**Calculated static permittivity, refractive index and transverse speed of sound of crystals that contain phosphorus**

The table below lists the static permittivity, refractive index and transverse speed of sound of 11 crystals that contain phosphorus, all calculated at the PBEsol level with VASP.

| crystal | static relative permittivity | long-wavelength refractive index | transverse speed of sound (km/s) |
|---|---|---|---|
| Al2PN (Cm) | 12.26 | 2.772 | 4.8 |
| AsP2N5 (Cm) | 11.15 | 2.380 | 4.6 |
| Al2BAsP2 (Imm2) | 11.43 | 3.158 | 4.4 |
| CaAlPO (P6_3mc) | 11.82 | 2.470 | 4.2 |
| Al6AsP5 (Cm) | 10.70 | 2.919 | 4.1 |
| Al5As2P3 (I-4m2) | 10.95 | 2.970 | 3.8 |
| Y2VPO8 (I-4m2) | 10.44 | 1.961 | 3.6 |
| Al3As2P (Cmc2_1) | 11.27 | 3.029 | 3.5 |
| AlGa2AsP2 (Cm) | 12.59 | 3.239 | 3.4 |
| TaRuP (half-Heusler) | 29.57 | 4.373 | 2.6 |
| Au3PS3 (R3c) | 11.11 | 3.241 | 1.0 |

- At 4.8 km/s, the transverse speed of sound of Al2PN is the highest in the table, whereas that of Au3PS3, at 1.0 km/s, is the lowest.
- There is a general tendency for the refractive index to be lower in those crystals whose transverse speed of sound is higher.
- Compare Al2BAsP2 with Y2VPO8: the transverse speed of sound is higher for Al2BAsP2 (4.4 km/s, against 3.6 km/s), whereas the refractive index is higher (3.158, against 1.961).
- The 7 crystals that contain aluminium have a mean transverse speed of sound of 4.0 km/s, the remainder one of 3.0 km/s.